Calculated minimum direct gap, effective hole mass and formation energy for crystals of space group P-6m2

CP2K 2026.2 calculations at the PBEsol level provide the minimum direct gap, effective hole mass and formation energy listed here for 7 crystals of space group P-6m2. No calculation is involved in the mean atomic mass, which is taken from the formula.

| crystal | mean atomic mass (u) | minimum direct gap (eV) | hole mass (mₑ) | formation energy (eV/atom) |
|---|---|---|---|---|
| Sc2AlInO6 | 33 | 2.681 | 1.281 | -2.8541 |
| GaInBi2O6 | 70 | 1.725 | 1.241 | -1.3232 |
| Lu2GaInO6 | 63 | 2.099 | 1.217 | -2.6446 |
| K3IBr2 | 67 | 3.349 | 1.212 | -1.7853 |
| LuSc2AlO6 | 39 | 3.483 | 1.202 | -3.3367 |
| Sc2AlGaO6 | 28 | 3.288 | 1.112 | -3.0450 |
| In3IBr2 | 105 | 0.717 | 0.171 | -0.6657 |

Minimum direct gap ranges from 0.717 eV for In3IBr2 to 3.483 eV for LuSc2AlO6. Where the minimum direct gap is larger, the formation energy tends to be lower. Not every pair follows this. For K3IBr2, the minimum direct gap is larger than for Sc2AlInO6 (3.349 eV against 2.681 eV), but the formation energy is higher (-1.7853 eV/atom against -2.8541 eV/atom). Close in minimum direct gap (3.349 eV and 3.288 eV), K3IBr2 and Sc2AlGaO6 are clearly apart in formation energy (-1.7853 eV/atom and -3.0450 eV/atom).